# Crystals that contain germanium: minimum direct gap, effective electron mass and elastic constant C12

Below are 8 crystals that contain germanium. For each, minimum direct gap, effective electron mass and elastic constant C12 were calculated with PBEsol, using GPAW.

| crystal | minimum direct gap (eV) | electron mass (mₑ) | C12 (GPa) |
|---|---|---|---|
| GePbB2O6 (R-3) | 4.218 | 0.56 | 95.3 |
| ZrGeC2 (P3m1) | 1.232 | 0.52 | 93.2 |
| HfGeO4 (P-42_1m) | 2.409 | 0.41 | 187.1 |
| CsNaGeH6 (F-43m) | 1.053 | 0.39 | 15.7 |
| SiGe (I-4m2) | 0.472 | 0.26 | 28.0 |
| CdGeO3 (R-3c) | 1.078 | 0.18 | 162.2 |
| SiGe (P6_3/mmc) | 0.623 | 0.17 | 48.3 |
| Ba3GeTe4 (Pm-3m) | 1.039 | 0.15 | 8.3 |

A larger minimum direct gap mostly goes with a higher elastic constant C12. CsNaGeH6 and SiGe (P6_3/mmc) break the trend. The minimum direct gap is larger for CsNaGeH6 (1.053 eV) than for SiGe (P6_3/mmc) (0.623 eV). The elastic constant C12 is lower for CsNaGeH6 (15.7 GPa) than for SiGe (P6_3/mmc) (48.3 GPa).